**Crystals that contain rubidium: formation energy, Debye temperature, electronic permittivity and longitudinal speed of sound**

Listed: formation energy, Debye temperature, electronic permittivity and longitudinal speed of sound of 11 crystals that contain rubidium. All values were calculated with PBE in VASP.

| crystal | structure | formation energy (eV/atom) | elastic Debye temperature (K) | electronic relative permittivity | longitudinal speed of sound (km/s) |
|---|---|---|---|---|---|
| CsRbGeF6 | F-43m | -2.76 | 157.55 | 1.977 | 2.50 |
| CsRbHfF6 | P3m1 | -3.47 | 166.58 | 2.166 | 2.58 |
| RbMgF3 | cubic perovskite | -3.25 | 442.26 | 2.173 | 5.51 |
| RbCl | rock salt | -1.97 | 167.87 | 2.282 | 3.03 |
| RbMg2AgF6 | P4/mmm | -2.87 | 401.04 | 2.410 | 5.20 |
| RbKSr2Cl6 | Cmmm | -2.28 | 196.24 | 2.466 | 3.63 |
| RbAlGeO4 | P6_3 | -2.27 | 383.80 | 2.651 | 5.26 |
| CsRbTiCl6 | F-43m | -1.86 | 137.24 | 3.014 | 2.39 |
| Rb8SeS3 | Pm-3m | -1.02 | 152.76 | 3.224 | 2.94 |
| CsRbTeBr6 | F-43m | -1.18 | 103.60 | 3.676 | 1.91 |
| Rb4PdPtC4 | C2/m | -0.08 | 206.62 | 5.705 | 3.54 |

Of all entries, the electronic permittivity is highest for Rb4PdPtC4, at 5.705, and lowest for CsRbGeF6, at 1.977. The electronic permittivity and the formation energy tend to increase together. An exception is RbMgF3: its electronic permittivity is higher than that of CsRbGeF6 (2.173 against 1.977), yet its formation energy is lower (-3.25 eV/atom against -2.76 eV/atom).